The table lists 14 point defects in crystals that contain selenium with their gap between filled and empty levels, outward shift of the neighbours and maximum shift of a host atom. All values were calculated with PBE+D3(BJ) in VASP.

| crystal | crystal structure | defect | gap between filled and empty levels (eV) | mean outward shift of neighbours (Å) | max. shift of a host atom (Å) |
|---|---|---|---|---|---|
| Sb2Se3 | R-3m | Se-on-Sb antisite, cell of 35 atoms | 0.00 | -0.1 | 0.08 |
| W2Mo2TeSe7 | P3m1 | W vacancy (next to 6 Se), cell of 35 atoms | 0.00 | 0.0 | 0.04 |
| GaIn3TeSe3 | P3m1 | In vacancy (site 2 of 3), cell of 31 atoms | 0.00 | -0.7 | 1.33 |
| Sb2As2Te3Se3 | R3m | Sb vacancy (site 1 of 2), cell of 29 atoms | 0.00 | -0.1 | 0.32 |
| Mo2TeSeS2 | P3m1 | S-on-Mo antisite (next to 3 S and 3 Se), cell of 24 atoms | 0.00 | 0.1 | 0.12 |
| HfSnSe2S2 | P3m1 | Sn-on-Se antisite (next to 3 Sn), cell of 24 atoms | 0.09 | 0.1 | 0.66 |
| Bi2Sb2Te5Se | R3m | Bi-on-Sb antisite (next to 6 Te), cell of 30 atoms | 0.12 | 0.1 | 0.07 |
| Sn3Se4S2 | P3m1 | Se vacancy (site 4 of 4), cell of 35 atoms | 0.18 | 0.0 | 0.64 |
| W3MoTe2Se6 | P3m1 | Se-on-Te antisite (site 1 of 2), cell of 36 atoms | 0.39 | 0.0 | 0.04 |
| PtSnSe2S2 | P2/m | S-on-Se antisite, cell of 24 atoms | 0.39 | 0.0 | 0.04 |
| SnSeS | P3m1 | S-on-Se antisite (site 2 of 2), cell of 24 atoms | 0.45 | 0.0 | 0.02 |
| Sn2SeS3 | P3m1 | S-on-Se antisite (site 1 of 2), cell of 36 atoms | 0.64 | 0.0 | 0.03 |
| Mo2TeSe3 | P3m1 | Se-on-Te antisite, −1.5% biaxial strain in the (0001) plane, cell of 24 atoms | 0.67 | 0.0 | 0.03 |
| WMoSe2S2 | Pm | W-on-Mo antisite (next to 1 S and 5 Se), cell of 24 atoms | 0.80 | 0.0 | 0.00 |

On the whole, a crystal with a larger maximum shift of a host atom has a smaller gap between filled and empty levels. This is a tendency, not a law. The Se vacancy in Sn3Se4S2 is an exception. Its maximum shift of a host atom is larger than that of the W vacancy in W2Mo2TeSe7 (0.64 Å against 0.04 Å). Yet its gap between filled and empty levels is larger: 0.18 eV against 0.00 eV.